### Elastic constant C13 and Young's modulus for a set of crystals that contain titanium

The elastic constant C13 and Young's modulus of 10 crystals that contain titanium were computed with CP2K 2026.2, using rev-vdW-DF2, and are shown in the following table.

| crystal | C13 (GPa) | Young's modulus (GPa) |
|---|---|---|
| TiSeS (P-3m1) | 15.9 | 49.4 |
| TiSiC2 (P-6m2) | 52.1 | 152.8 |
| TiAlC2 (P4/mmm) | 126.1 | 283.1 |
| TiB2 (P6/mmm) | 105.6 | 581.1 |
| TiMoN2 (P4/mmm) | 153.2 | 325.3 |
| HfTiN2 (P4/mmm) | 112.0 | 436.5 |
| Ti2Se3S (P3m1) | 15.7 | 46.4 |
| Hf3TiTe8 (R-3m) | 12.1 | 37.5 |
| TiNbCN (P4/mmm) | 134.5 | 480.6 |
| TiS2 (CdI2 type) | 14.1 | 76.1 |

The elastic constant C13 ranges from 12.1 GPa for Hf3TiTe8 to 153.2 GPa for TiMoN2. Crystals with a higher elastic constant C13 mostly have a higher Young's modulus as well. The tendency does not hold for TiMoN2 and TiB2. With 153.2 GPa against 105.6 GPa, TiMoN2 has the higher elastic constant C13, but with 325.3 GPa against 581.1 GPa, its Young's modulus is lower.